### Calculated distance to the site's neighbours and change in volume per atom of point defects in crystals that contain selenium

Here we look at 13 point defects in crystals that contain selenium. Their distance to the site's neighbours and change in volume per atom were calculated with PBE+D3(BJ), using VASP 6.6.1, and are collected in the table.

| crystal | crystal structure | defect | mean distance to neighbours (Å) | change in volume (%) |
|---|---|---|---|---|
| ZrSnSe4 | P-3m1 | Bi-doped, cell of 24 atoms | 2.833 | 1.435 |
| WMoSeS3 | P3m1 | Bi-doped, cell of 24 atoms | 2.870 | 2.047 |
| MoSeS | P3m1 | 25% Sb | 2.721 | 5.668 |
| Re2SeS3 | Pm | Cl-doped, cell of 24 atoms | 2.782 | 1.007 |
| W2Mo2SeS7 | P3m1 | 25% V | 2.396 | -0.549 |
| Pt4TeSe5S2 | Cm | 16.7% As | 2.535 | -0.552 |
| TaNbW2Se8 | Pmm2 | Bi-doped, cell of 24 atoms | 3.024 | 1.055 |
| SiSe2 | Ibam | 25% Cl | 2.661 | 5.420 |
| NbWSe2S2 | P3m1 | As-doped, cell of 24 atoms | 2.575 | 0.317 |
| Al2SeS | P-6m2 | 25% P | 2.253 | -1.117 |
| Sn3SeS5 | P3m1 | 5% Cl | 2.762 | 1.053 |
| Ga3InSe4 | Cm | 8.33% Si | 2.427 | -0.274 |
| W3MoSeS7 | P3m1 | Br-doped, cell of 48 atoms | 2.637 | 0.093 |

The change in volume per atom ranges from -1.117 % for Al2SeS with 25% P up to 5.668 % for MoSeS with 25% Sb. If we order the crystals by distance to the site's neighbours, the change in volume per atom mostly increases along the list as well. A case that runs against it is Bi-doped TaNbW2Se8, whose distance to the site's neighbours of 3.024 Å exceeds the 2.721 Å of MoSeS with 25% Sb, while its change in volume per atom of 1.055 % is smaller than the value for MoSeS with 25% Sb, 5.668 %. The distance to the site's neighbours is 2.661 Å for SiSe2 with 25% Cl and 2.637 Å for Br-doped W3MoSeS7, nearly the same. The change in volume per atom, however, is 5.420 % for the first and 0.093 % for the second.